# Crystals that contain oxygen and their density, volume per atom, band gap and formation energy

The table below lists the density, volume per atom, band gap and formation energy of 8 crystals that contain oxygen. All values were calculated with PBE in the unnamed plane-wave code.

| crystal | density (g/cm³) | volume per atom (Å³) | band gap (eV) | formation energy (eV/atom) |
|---|---|---|---|---|
| Li4MnCo3O8 (R-3m) | 4.83 | 8.3 | 0.000 | -1.56 |
| WO2 (P2_1/c) | 11.73 | 10.2 | 0.000 | -1.59 |
| LaScAl2O6 (P2_1/c) | 4.50 | 12.3 | 3.826 | -3.06 |
| Ca3Zn2O5 (R-3m) | 4.45 | 12.3 | 2.760 | -2.24 |
| MnGaInO4 (R3m) | 5.76 | 12.5 | 0.000 | -1.57 |
| CdSO4 (Pmn2_1) | 4.42 | 13.1 | 3.069 | -1.34 |
| BaZrO3 (I4/mcm) | 6.09 | 15.1 | 3.228 | -3.28 |
| CaWO4 (I4_1/amd) | 5.13 | 15.5 | 4.406 | -2.64 |

Crystals with a larger volume per atom generally also had a larger band gap. An exception to this tendency was CdSO4: its volume per atom was larger than that of LaScAl2O6 (13.1 Å³ against 12.3 Å³), yet its band gap was smaller (3.069 eV against 3.826 eV). A similar volume per atom did not imply a similar band gap: Ca3Zn2O5 and MnGaInO4, with 12.3 Å³ and 12.5 Å³, had a band gap of 2.760 eV and 0.000 eV respectively.